### Maximum atomic spin moment and gap between filled and empty levels of point defects in crystals that contain aluminium

For this part of the report we calculated the maximum atomic spin moment and gap between filled and empty levels of 7 point defects in crystals that contain aluminium using vdW-DF-cx in SIESTA, and the results are collected in the table. Before these calculations, the crystal structures had been relaxed with PBEsol.

| crystal | crystal structure | defect | max. spin moment of an atom (μB) | gap between filled and empty levels (eV) |
|---|---|---|---|---|
| ScAlGa2O6 | R3 | Cd-doped, cell of 40 atoms | 0.10 | 0.00 |
| AlN | wurtzite | Ge-doped, cell of 48 atoms | 0.22 | 0.00 |
| TaAlO4 | Cmmm | W-doped, cell of 24 atoms | 0.50 | 0.06 |
| ScAl2GaN4 | Pm | C-doped, +3% biaxial strain in the (010) plane, cell of 32 atoms | 0.49 | 0.54 |
| Al2O3 | R-3c | N-doped, cell of 40 atoms | 0.74 | 0.88 |
| BaAl2B2O7 | R32 | Ba vacancy, cell of 47 atoms | 0.20 | 0.00 |
| Al3NO3 | R-3m | N vacancy, cell of 55 atoms | 0.36 | 0.22 |

Crystals with a larger maximum atomic spin moment mostly also have a larger gap between filled and empty levels. One case that goes against this is W-doped TaAlO4 compared with C-doped ScAl2GaN4. With a maximum atomic spin moment of 0.50 μB against 0.49 μB, W-doped TaAlO4 has the larger maximum atomic spin moment, but its gap between filled and empty levels of 0.06 eV is smaller than the 0.54 eV of C-doped ScAl2GaN4.